# Calculated minimum direct gap and mean nearest-neighbour distance of films that contain arsenic

The values below are minimum direct gap and mean nearest-neighbour distance of 8 films that contain arsenic, computed with PBE as implemented in GPAW.

<table>
<tr><th>crystal</th><th>crystal structure</th><th>film</th><th>minimum direct gap (eV)</th><th>mean nearest-neighbour distance (Å)</th></tr>
<tr><td>In3SbAsP(010)</td><td>Cm</td><td>6.6 Å</td><td>0.887</td><td>2.64</td></tr>
<tr><td>GaIn2As3(11-20)</td><td>P3m1</td><td>6.4 Å</td><td>0.835</td><td>2.57</td></tr>
<tr><td>Li3As(110)</td><td>Fm-3m</td><td>10.8 Å</td><td>0.985</td><td>2.57</td></tr>
<tr><td>GaAs(110)</td><td>zinc blende</td><td>22.4 Å</td><td>0.582</td><td>2.49</td></tr>
<tr><td>Al2AsP(11-20)</td><td>P3m1</td><td>6.0 Å</td><td>1.400</td><td>2.38</td></tr>
<tr><td>Al2BAs3(11-20)</td><td>P3m1</td><td>5.8 Å</td><td>0.197</td><td>2.23</td></tr>
<tr><td>AlBAs2(11-20)</td><td>R3m</td><td>9.2 Å</td><td>0.866</td><td>2.17</td></tr>
<tr><td>GaBAs2(11-20)</td><td>P3m1</td><td>3.7 Å</td><td>1.488</td><td>2.16</td></tr>
</table>

In this table, minimum direct gap and mean nearest-neighbour distance show no clear relation. The largest mean nearest-neighbour distance in the table belongs to In3SbAsP(010) (2.64 Å), the smallest to GaBAs2(11-20) (2.16 Å).